# Point defects in crystals that contain aluminium: outward shift of the neighbours and maximum shift of a host atom

The table below gives outward shift of the neighbours and maximum shift of a host atom for 15 point defects in crystals that contain aluminium, all calculated with SevenNet-0 using SevenNet.

| crystal | crystal structure | defect | mean outward shift of neighbours (Å) | max. shift of a host atom (Å) |
|---|---|---|---|---|
| Ga3AlAs4 | Amm2 | As vacancy (next to 2 Al and 2 Ga), cell of 31 atoms | -0.376 | 0.57 |
| TaAlO4 | Pbcn | O vacancy (next to 1 Al and 2 Ta), cell of 47 atoms | 0.222 | 0.30 |
| Al2SbAs | R3m | Sb-on-Al antisite (next to 3 As and 1 Sb), cell of 28 atoms | 0.242 | 0.29 |
| AlInO3 | C2/m | Al-on-In antisite, cell of 30 atoms | -0.183 | 0.25 |
| AlGa5Sb6 | C222 | Sb-on-Ga antisite (site 1 of 3), cell of 24 atoms | 0.198 | 0.21 |
| Al3CuAg | P3m1 | Cu-on-Ag antisite, cell of 30 atoms | -0.083 | 0.19 |
| Sc3AlO6 | R3 | Sc-on-Al antisite, cell of 40 atoms | 0.123 | 0.15 |
| NbAl6W | P4/mmm | Nb-on-Al antisite (next to 8 Al, 2 Nb and 2 W), cell of 32 atoms | 0.025 | 0.14 |
| AlGaInSb3 | Imm2 | Ga-on-In antisite, cell of 30 atoms | -0.125 | 0.13 |
| GaAlAs2 | P2/m | As-on-Ga antisite, cell of 32 atoms | 0.085 | 0.11 |
| Al8BiAs7 | Pmm2 | Al-on-As antisite (site 3 of 5), cell of 32 atoms | 0.084 | 0.09 |
| Al2WMo5 | P-4m2 | W vacancy, cell of 31 atoms | 0.009 | 0.08 |
| TaNb2Al9 | Immm | Al vacancy (site 4 of 4), cell of 35 atoms | -0.033 | 0.08 |
| Al2NiO4 | spinel | Ni vacancy, cell of 27 atoms | 0.057 | 0.06 |
| VAl3 | I4/mmm | Al-on-V antisite, cell of 36 atoms | 0.032 | 0.05 |

Outward shift of the neighbours ranges from -0.376 Å for the As vacancy in Ga3AlAs4 up to 0.242 Å for the Sb-on-Al antisite in Al2SbAs. Knowing the outward shift of the neighbours of a crystal here tells you little about its maximum shift of a host atom.